This table gives density of states near the Fermi level, distance to the site's neighbours and change in volume per atom for 8 point defects in crystals that contain silicon, all values calculated with r2SCAN in the unnamed plane-wave code.

<table>
<tr><th>crystal</th><th>crystal structure</th><th>defect</th><th>DOS within 0.4 eV of the Fermi level (states/eV per atom)</th><th>mean distance to neighbours (Å)</th><th>change in volume (%)</th></tr>
<tr><td>Ni8Si7Ge</td><td>Cm</td><td>6.25% Ag</td><td>0.3</td><td>2.59</td><td>2.464</td></tr>
<tr><td>V3Si</td><td>Pm-3n</td><td>Ga-doped, cell of 32 atoms</td><td>1.2</td><td>2.67</td><td>0.640</td></tr>
<tr><td>Zr2SiGe</td><td>Pmn2_1</td><td>12.5% Ga</td><td>0.3</td><td>2.78</td><td>0.452</td></tr>
<tr><td>WMoSi2Ge2</td><td>Cmmm</td><td>Ga-doped, cell of 36 atoms</td><td>0.2</td><td>2.67</td><td>−0.035</td></tr>
<tr><td>Si7Ge4C</td><td>Cm</td><td>8.33% Ga</td><td>0.1</td><td>2.36</td><td>−0.120</td></tr>
<tr><td>MoSi2</td><td>I4/mmm</td><td>V-doped, cell of 27 atoms</td><td>0.2</td><td>2.58</td><td>−0.645</td></tr>
<tr><td>Si3Ge5Pb2</td><td>I-4m2</td><td>20% P</td><td>0.2</td><td>2.52</td><td>−1.125</td></tr>
<tr><td>NbSi6C7</td><td>R3m</td><td>16.7% P</td><td>0.2</td><td>1.85</td><td>−1.355</td></tr>
</table>

Change in volume per atom and distance to the site's neighbours tend to rise together, a larger change in volume per atom mostly going with a larger distance to the site's neighbours. The tendency does not hold for Ni8Si7Ge with 6.25% Ag and Zr2SiGe with 12.5% Ga: the change in volume per atom of Ni8Si7Ge with 6.25% Ag is larger (2.464 % against 0.452 %), while its distance to the site's neighbours is smaller (2.59 Å against 2.78 Å).